**Films with (11-20) faces that contain platinum: surface energy and net spin moment per atom**

For 9 films with (11-20) faces that contain platinum, the surface energy and net spin moment per atom were calculated with PBEsol using VASP 6.6.1, and the results are collected in the table below.

| crystal | crystal structure | film | surface energy (J/m²) | net moment per atom (μB) |
|---|---|---|---|---|
| MnFeNiPt(11-20) | R3m | 4.0 Å | 2.29 | 1.91 |
| FeCoPt(11-20) | P3m1 | 4.0 Å | 2.39 | 1.71 |
| FeNiPt(11-20) | P3m1 | 6.6 Å | 2.33 | 1.32 |
| MnAlPt(11-20) | P6_3/mmc | 8.6 Å | 1.88 | 1.19 |
| CoPt(11-20) | R-3m | 9.3 Å | 2.39 | 1.12 |
| CoNiPt(11-20) | P3m1 | 3.9 Å | 2.42 | 1.05 |
| Ni6Pt(11-20) | R-3m | 3.8 Å | 2.44 | 0.71 |
| NiPt(11-20) | R-3m | 4.0 Å | 2.43 | 0.68 |
| NiPtRu2(11-20) | P3m1 | 4.0 Å | 2.97 | 0.16 |

There is a general tendency for the net spin moment per atom to fall as the surface energy rises: a higher surface energy mostly goes with a smaller net spin moment per atom. The trend does not hold everywhere. Compare FeCoPt(11-20) and MnAlPt(11-20), with a surface energy of 2.39 J/m² and 1.88 J/m² respectively. Although FeCoPt(11-20) has the higher surface energy, its net spin moment per atom of 1.71 μB is larger than the 1.19 μB found for MnAlPt(11-20).

Although the surface energy of FeCoPt(11-20) (2.39 J/m²) is almost equal to that of NiPt(11-20) (2.43 J/m²), their net spin moments per atom differ clearly, at 1.71 μB and 0.68 μB. The mean net spin moment per atom is 1.65 μB among the 3 crystals that contain iron and 0.82 μB among the remainder. The net spin moment per atom ranges from 0.16 μB for NiPtRu2(11-20) to 1.91 μB for MnFeNiPt(11-20).